This file holds degree of spin polarisation near the Fermi level, maximum atomic spin moment and density of states near the Fermi level for 10 crystals that contain iron. The values come from r2SCAN+rVV10 calculations run in VASP 6.6.1. The crystal structures were relaxed with PBEsol before these calculations. Note on mean atomic mass: it is derived from the formula alone.

| crystal | structure | degree of spin polarisation (%) | mean atomic mass (u) | max. spin moment of an atom (μB) | DOS within 0.2 eV of the Fermi level (states/eV per atom) |
|---|---|---|---|---|---|
| Sc3FeC4 | Immm | 6.2 | 29.84 | 1.14 | 0.34 |
| Fe5Co3 | Im-3m | 11.9 | 57.00 | 2.85 | 0.23 |
| MnFeNi | I4mm | 20.7 | 56.49 | 3.10 | 0.73 |
| MnFeNi3Pd3 | P4mm | 43.5 | 75.77 | 3.95 | 0.51 |
| MnFeNi3Pd3 | P-4m2 | 47.8 | 75.77 | 3.82 | 0.51 |
| FePt | R-3m | 53.8 | 125.46 | 3.07 | 0.71 |
| FeNi2Pt | Pmma | 55.2 | 92.08 | 3.29 | 0.56 |
| FeCo2Ni4Pt | P-4m2 | 60.2 | 75.45 | 2.99 | 0.76 |
| Fe4Ni | I4/mmm | 61.4 | 56.41 | 2.91 | 0.69 |
| FeCoNi | P3m1 | 72.6 | 57.82 | 2.77 | 0.97 |

In most cases, the degree of spin polarisation near the Fermi level is higher where the density of states near the Fermi level is higher. This is a tendency, not a rule. One exception is MnFeNi. It has a higher density of states near the Fermi level than FeNi2Pt (0.73 states/eV per atom against 0.56 states/eV per atom), but its degree of spin polarisation near the Fermi level is lower (20.7 % against 55.2 %).